## Table of lattice thermal conductivity at 300 K, density and mean nearest-neighbour distance for crystals that contain nitrogen

The table lists the lattice thermal conductivity at 300 K, density and mean nearest-neighbour distance of 13 crystals that contain nitrogen, calculated with PET-OMAD-S in UPET.

| crystal | structure | lattice thermal conductivity at 300 K (W/(m K)) | density (g/cm³) | mean nearest-neighbour distance (Å) |
|---|---|---|---|---|
| Ca3BiN | Pm-3m | 4 | 5.0 | 2.62 |
| Ca3SbN | Pm-3m | 6 | 3.8 | 2.60 |
| YScIn2N4 | P2/m | 7 | 6.9 | 2.30 |
| Sr2HgN2 | I4/mmm | 5 | 6.8 | 2.22 |
| Al4As3N | I-42m | 28 | 3.8 | 2.14 |
| ScIn3N4 | P3m1 | 54 | 6.1 | 2.13 |
| Mg3NF3 | Pm-3m | 19 | 3.2 | 2.11 |
| ScAl2GaN4 | R-3m | 11 | 5.0 | 2.08 |
| AlGa2N3 | P3m1 | 122 | 5.2 | 1.92 |
| Ga3AlN4 | I-42m | 103 | 5.4 | 1.91 |
| BaBe2N2 | I4/mcm | 9 | 4.6 | 1.90 |
| B2PN | Pmc2_1 | 110 | 3.2 | 1.69 |
| AlBN2 | P3m1 | 31 | 3.3 | 1.64 |

The mean nearest-neighbour distance mostly falls as the lattice thermal conductivity at 300 K rises: a higher lattice thermal conductivity at 300 K tends to mean a smaller mean nearest-neighbour distance. Against this tendency, ScIn3N4 has a higher lattice thermal conductivity at 300 K than BaBe2N2 (54 W/(m K) against 9 W/(m K)) and yet a larger mean nearest-neighbour distance (2.13 Å against 1.90 Å). For the 3 crystals that contain gallium, the mean lattice thermal conductivity at 300 K is 79 W/(m K). For the rest it is 27 W/(m K).